Values of electron affinity, ionisation energy and band gap for 8 films that contain gallium follow. They were calculated with PBE in CP2K. Structures were relaxed beforehand with PBEsol.

```
crystal           crystal structure    film  electron affinity (eV)  ionisation energy (eV)  band gap (eV)
AlGaIn2N4(11-20)                R3m   6.7 Å                     4.4                   5.346            0.9
MgGaInO4(11-20)                 R3m   6.7 Å                     4.3                   6.158            1.8
Al4GaAs5(100)                   I-4  18.0 Å                     4.3                   4.962            0.7
Al3Ga2Sb5(100)                   C2  14.5 Å                     4.1                   4.512            0.4
Ga3As2P(100)                   Imm2   7.9 Å                     4.0                   5.090            1.1
GaAlN2(11-20)                   R3m   4.7 Å                     3.9                   5.371            1.4
Ga3SbAs2(100)                 I-4m2   4.1 Å                     3.9                   4.850            1.0
AlGa3As2P2(010)                  Cm   3.9 Å                     3.8                   5.582            1.8
```

A larger band gap tends to go with a higher ionisation energy, with some exceptions. Compared with AlGaIn2N4(11-20), Ga3As2P(100) has the larger band gap (1.1 eV against 0.9 eV), yet its ionisation energy of 5.090 eV is lower than the 5.346 eV of AlGaIn2N4(11-20).